### Computed band gap, effective hole mass and effective electron mass of crystals that contain phosphorus

The table lists band gap, effective hole mass and effective electron mass for 8 crystals that contain phosphorus. I calculated every value with PBE, running Elk. For the geometries, I used structures relaxed with PBEsol.

| crystal | band gap (eV) | hole mass (mₑ) | electron mass (mₑ) |
|---|---|---|---|
| In3AsP2 (I-4m2) | 0.302 | 0.07 | 0.025 |
| Al4AsP3 (P-43m) | 1.277 | 0.32 | 0.300 |
| Al3AsP2 (P3m1) | 1.347 | 0.32 | 0.329 |
| Al4As3P (P-43m) | 1.352 | 0.26 | 0.305 |
| Al2AsP (R3m) | 1.379 | 0.29 | 0.321 |
| Al3As2P (P3m1) | 1.385 | 0.28 | 0.324 |
| LuAlP2 (P3m1) | 1.596 | 1.54 | 0.503 |
| Ca3PH3 (Pm-3m) | 2.361 | 1.57 | 0.689 |

On the whole, the effective electron mass rises with the band gap in this table. Al2AsP doesn't follow this. Its band gap is larger than that of Al3AsP2 (1.379 eV against 1.347 eV), yet its effective electron mass, 0.321 mₑ, is smaller than the 0.329 mₑ of Al3AsP2. Looking at band gap, Ca3PH3 comes out highest at 2.361 eV and In3AsP2 lowest at 0.302 eV. The band gaps here come from PBE, which usually gives smaller values than measurements do.